For 10 crystals that contain strontium I computed the shear modulus and mean nearest-neighbour distance with PBE in VASP. The table gives the results.

| crystal | shear modulus (GPa) | mean nearest-neighbour distance (Å) |
|---|---|---|
| BaSrHf2O6 (Fm-3m) | 101 | 2.2582 |
| BaSrHfTiO6 (Pmmm) | 101 | 2.1815 |
| Sr2ZrTiO6 (P4/mmm) | 97 | 2.1660 |
| Sr2ScNbO6 (P4/mmm) | 85 | 2.1485 |
| SrTaO3 (cubic perovskite) | 81 | 2.2012 |
| SrMg2P2 (P-3m1) | 41 | 2.7151 |
| Sr4Bi2O (I4/mmm) | 25 | 2.9047 |
| Sr2AsH (P4/mmm) | 25 | 2.7297 |
| SrHgN (P4_2/mmc) | 20 | 2.3886 |
| SrCl2 (fluorite) | 13 | 3.0521 |

Most crystals with a higher shear modulus have a smaller mean nearest-neighbour distance. One exception is BaSrHf2O6: its shear modulus is higher than that of Sr2ScNbO6 (101 GPa against 85 GPa), yet its mean nearest-neighbour distance is larger (2.2582 Å against 2.1485 Å).